## Data for crystals of space group P6/mmm that contain arsenic: volume per atom and density

The following table contains calculated values of the volume per atom and density for 8 crystals of space group P6/mmm that contain arsenic. The calculations were carried out in VASP with PBE. The mean atomic mass is determined by the formula alone and does not come from the calculations.

| crystal | volume per atom (Å³) | mean atomic mass (u) | density (g/cm³) |
|---|---|---|---|
| SiAs5 | 21.04 | 67.1 | 5.3 |
| SbAs2 | 40.16 | 90.5 | 3.7 |
| RbTaAs2 | 35.60 | 104.1 | 4.9 |
| Mg2As | 20.97 | 41.2 | 3.3 |
| GaAsSe2 | 21.84 | 75.6 | 5.8 |
| Sc2InSbAs2 | 41.31 | 79.4 | 3.2 |
| PrAu2As3 | 41.12 | 126.6 | 5.1 |
| InAs5 | 22.22 | 81.6 | 6.1 |

A higher mean atomic mass tends to go with a larger volume per atom in this table. This does not hold for RbTaAs2 and Sc2InSbAs2. The mean atomic mass of RbTaAs2 is higher (104.1 u against 79.4 u), but its volume per atom is smaller (35.60 Å³ against 41.31 Å³).